Density of states near the Fermi level, formation energy, mean nearest-neighbour distance and Fermi velocity of crystals that contain vanadium

Values of density of states near the Fermi level, formation energy, mean nearest-neighbour distance and Fermi velocity for 12 crystals that contain vanadium. They were calculated in GPAW 26.7.0 with PBE.

| crystal | structure | DOS within 0.2 eV of the Fermi level (states/eV per atom) | formation energy (eV/atom) | mean nearest-neighbour distance (Å) | mean Fermi velocity (×10⁵ m/s) |
|---|---|---|---|---|---|
| ScV | CsCl type | 1.182 | 0.3290 | 2.94 | 2.668 |
| TaV2W | Heusler | 1.302 | -0.0132 | 2.71 | 4.626 |
| VGe2Pb | R3m | 0.744 | 0.3256 | 2.68 | 3.184 |
| TaVRe2 | P2/m | 0.581 | -0.1977 | 2.67 | 5.431 |
| VAl3 | I4/mmm | 0.211 | -0.2910 | 2.67 | 2.121 |
| VCo2Si | Heusler | 0.835 | -0.4274 | 2.46 | 2.009 |
| HfVB2 | P4/mmm | 0.398 | -0.2680 | 2.29 | 5.929 |
| V2SiN | P4/mmm | 0.944 | 0.0377 | 2.27 | 3.303 |
| NbVB | P3m1 | 0.808 | -0.2034 | 2.17 | 3.091 |
| TaVC2 | R-3m | 0.418 | -0.5344 | 2.15 | 4.820 |
| V2PN | R-3m | 0.707 | -0.7941 | 2.15 | 2.538 |
| TiVC2 | P4/mmm | 0.435 | -0.6620 | 2.12 | 4.242 |

Mean nearest-neighbour distance ranges from 2.12 Å for TiVC2 to 2.94 Å for ScV. The formation energy follows the mean nearest-neighbour distance in most cases. A larger mean nearest-neighbour distance tends to mean a higher formation energy. Compare VAl3 with V2SiN. VAl3 has the larger mean nearest-neighbour distance (2.67 Å against 2.27 Å), but its formation energy is lower (-0.2910 eV/atom against 0.0377 eV/atom). For NbVB and V2PN, the mean nearest-neighbour distance is close (2.17 Å, 2.15 Å). The formation energy is -0.2034 eV/atom for NbVB and -0.7941 eV/atom for V2PN.